**Crystals of space group P6_3/mcm: volume per atom, density and formation energy**

Here we look at 9 crystals of space group P6_3/mcm. For each one, the table gives the volume per atom, density and formation energy, calculated with SevenNet-0 using SevenNet.

```
crystal  volume per atom (Å³)  density (g/cm³)  formation energy (eV/atom)
Ba3N                    47.42            3.729                       -0.39
La5Bi3                  34.59            7.931                       -0.82
Ta5As6                  18.10           11.293                       -0.42
Ta5N6                   11.24           13.285                       -1.18
La5Sb3                  33.05            6.656                       -0.98
Y5Ge3                   25.46            5.400                       -0.85
Ta5C6                   12.05           12.234                       -0.28
La5Sn3                  34.53            6.316                       -0.72
Ta5P6                   16.75            9.826                       -0.82
```

Comparing any two crystals in the table, the one with the larger volume per atom will usually have the lower density. This is a general pattern rather than a rule without exceptions. La5Bi3 does not follow this pattern. Its volume per atom of 34.59 Å³ is larger than the 25.46 Å³ of Y5Ge3, yet its density, 7.931 g/cm³, is higher than that of Y5Ge3 (5.400 g/cm³). The atoms of La5Bi3 have a mean mass of 165 u, compared with 83 u for Y5Ge3. This is why La5Bi3 is the denser crystal even though its atoms take up more room. Density equals the mean atomic mass divided by the volume per atom, and here the larger mass wins. Among these crystals, the density is highest for Ta5N6, where it reaches 13.285 g/cm³. It is lowest for Ba3N, at 3.729 g/cm³. We might expect a steady trend when one element moves down its group. In Ta5N6 13.285 g/cm³, Ta5P6 9.826 g/cm³, Ta5As6 11.293 g/cm³, however, the density goes up at some steps and down at others.